We run PBEsol+D3(BJ) calculations in GPAW 26.7.0 on 10 crystals that contain chlorine and collect their band gaps in the table below. The structures we start from come out of an earlier relaxation with PBE+D3(BJ), not with the method used here. The mean atomic mass in the table doesn't come from the calculations. We get it straight from the formula.

| crystal | structure | band gap (eV) | mean atomic mass (u) |
|---|---|---|---|
| GaCuAsCl | R3m | 0.00 | 60.9 |
| CuHgCl4 | P-4m2 | 0.00 | 67.7 |
| AuBiCl4 | Cmmm | 0.79 | 91.3 |
| CuSbCl2F2 | Pmn2_1 | 0.95 | 49.0 |
| Ag4I3Cl | P3m1 | 0.97 | 106.0 |
| BiTeCl | P6_3mc | 1.13 | 124.0 |
| InAgCl4 | C2/m | 1.69 | 60.7 |
| Bi2BrClO2 | P2_1/m | 2.15 | 94.2 |
| LiBiBr2Cl2 | Cmmm | 2.51 | 74.4 |
| CaMgCd2Cl8 | P2/m | 3.67 | 47.7 |

Sorting by band gap doesn't sort the crystals by mean atomic mass in any clear way. Averaging the band gap over the 3 crystals that contain copper gives 0.32 eV. Over the remaining crystals it gives 1.84 eV.